Listed below are 9 crystals with the rutile structure together with their elastic constant C44, mean nearest-neighbour distance and lattice parameter c, each obtained from an r2SCAN calculation in VASP 6.6.1.

```
crystal  C44 (GPa)  mean nearest-neighbour distance (Å)  c (Å)
CaH2            24                               2.2408   3.65
PbO2            51                               2.1697   3.41
HfO2           113                               2.0785   3.21
RuO2           122                               1.9363   3.11
MgH2            41                               1.9275   2.99
TiO2           127                               1.9518   2.96
NbO2            97                               2.0274   2.92
WO2            158                               1.9706   2.68
SiO2           259                               1.7619   2.67
```

In terms of elastic constant C44, SiO2 (259 GPa) and CaH2 (24 GPa) mark the two ends of the range. Crystals with a larger lattice parameter c tend, on the whole, to have a lower elastic constant C44. An exception is HfO2 compared with MgH2: although the lattice parameter c of HfO2 is larger (3.21 Å against 2.99 Å), its elastic constant C44 is higher (113 GPa against 41 GPa). The elastic constants C44 of WO2 and SiO2, at 158 GPa and 259 GPa, are well apart, even though their lattice parameters c are nearly equal at 2.68 Å and 2.67 Å.